**Calculated Debye temperature, lattice parameter a and lattice parameter b for crystals of space group Imma that contain oxygen**

The table below lists 8 crystals of space group Imma that contain oxygen. For each crystal it gives the Debye temperature, lattice parameter a and lattice parameter b. All values were calculated with SevenNet-l3i5 in SevenNet.

```
crystal	elastic Debye temperature (K)	a (Å)	b (Å)
BaYO3	330	6.233	8.85
LaYHf2O7	470	7.536	7.55
Y2ZrHfO7	522	7.466	7.48
MgZnGeO4	585	5.913	5.97
CdAl2O4	585	5.870	6.14
CaZrO3	595	5.829	8.12
MgAlGaO4	667	5.831	5.92
ScAlO3	691	5.162	7.53
```

A pattern appears when we sort by Debye temperature. As the Debye temperature becomes higher, the lattice parameter a mostly becomes smaller. Some crystals may break the pattern. Be careful with this trend. For LaYHf2O7, the Debye temperature is 470 K and the lattice parameter a is 7.536 Å. For BaYO3, the Debye temperature is 330 K and the lattice parameter a is 6.233 Å. Here the higher Debye temperature comes with a lattice parameter a that is larger. Let us compare averages. The 3 crystals that contain yttrium have a mean Debye temperature of 441 K. The rest have a mean Debye temperature of 625 K. The Debye temperature is highest for ScAlO3. Its value is 691 K. The Debye temperature is lowest for BaYO3. Its value is 330 K.